# Computed values: ionisation energy, mean nearest-neighbour distance and minimum direct gap of films with (110) faces that contain phosphorus

Here are 14 films with (110) faces that contain phosphorus. For each one the table gives the ionisation energy, mean nearest-neighbour distance and minimum direct gap. These are calculated values, from PBE runs in GPAW.

\begin{tabular}{lrrrrr}
\hline
crystal & crystal structure & film & ionisation energy (eV) & mean nearest-neighbour distance (Å) & minimum direct gap (eV) \\
\hline
SrCa2BiP(110) & – & 9 Å, Bi at the surface & 3.570 & 2.928 & 0.653 \\
Sr3Ca6BiAs2P3(110) & – & 9 Å, As at the surface & 3.410 & 2.893 & 0.393 \\
YPbPSe(110) & P4/mmm & 11.8 Å & 3.435 & 2.843 & 0.187 \\
YPbPS(110) & P4/mmm & 5.8 Å & 3.201 & 2.745 & 0.551 \\
Tl2AsP(110) & – & 9 Å, P at the surface & 4.922 & 2.660 & 0.355 \\
InP(110) & zinc blende & 16.8 Å & 5.176 & 2.560 & 0.896 \\
Al5As3P2(110) & – & 10 Å, P at the surface & 5.421 & 2.413 & 1.260 \\
Ga2AsP(110) & – & 8 Å, P at the surface & 5.138 & 2.412 & 1.246 \\
AlP(110) & zinc blende & 15.5 Å & 5.716 & 2.366 & 1.672 \\
ZnGeP2(110) & I-42d & 9.7 Å & 5.354 & 2.335 & 1.099 \\
LiPS3(110) & C2/m & 5.6 Å & 6.424 & 2.125 & 2.088 \\
B2SbP(110) & – & 8 Å, P at the surface & 4.897 & 2.048 & 0.365 \\
BP(110) & zinc blende & 11.3 Å & 5.557 & 1.940 & 1.106 \\
Ge6P2N4O3(110) & – & 9 Å, P at the surface & 5.514 & 1.861 & 0.558 \\
\hline
\end{tabular}

- Of all the crystals here, SrCa2BiP(110) has the largest mean nearest-neighbour distance: 2.928 Å. At the other end sits Ge6P2N4O3(110), with 1.861 Å.
- Crystals with a larger mean nearest-neighbour distance tend to have a lower ionisation energy. The rule is not strict.
- Al5As3P2(110) is an exception. Its mean nearest-neighbour distance is larger than that of B2SbP(110) (2.413 Å against 2.048 Å). Yet its ionisation energy is higher: 5.421 eV against 4.897 eV.